## Computed band gaps for crystals of space group Pm that contain oxygen

We calculated the band gaps of 17 crystals of space group Pm that contain oxygen with HSE06, running the calculations in VASP. The table gathers the results. Before these calculations, the crystal structures had been relaxed with a different method, PBEsol. The mean atomic mass is listed for convenience. It is taken from the formula, not from the calculations.

```
crystal        mean atomic mass (u)  band gap (eV)
Zr2HfPb3O9                     75.1            3.7
Zr2HfTiO8                      44.7            5.0
La2LuScO6                      59.4            4.9
BaCaTi2O6                      36.9            3.5
Al4C2SO                        22.5            0.9
Ba2Sc4ZrHfO12                  45.8            5.0
HfTi2Pb3O9                     69.3            3.3
Mg2Cd3Hg3O8                    69.7            0.9
ZrHf2SnO8                      57.9            4.7
KCuH2O2                        22.8            2.3
ZrHf2GeO8                      54.1            4.5
Zr3HfO8                        48.3            6.0
ZrTi3O8                        30.2            4.5
ZnHgSeSO8                      42.1            3.6
ZrHf2SiO8                      50.4            5.6
YBiH2O4                        45.5            3.8
HgSiH2O4                       36.8            2.4
```

If you look for a link between band gap and mean atomic mass here, you will not find a clear one. Going down a group for one element does not always move the band gap one way, as ZrHf2SiO8 5.6 eV, ZrHf2GeO8 4.5 eV, ZrHf2SnO8 4.7 eV shows.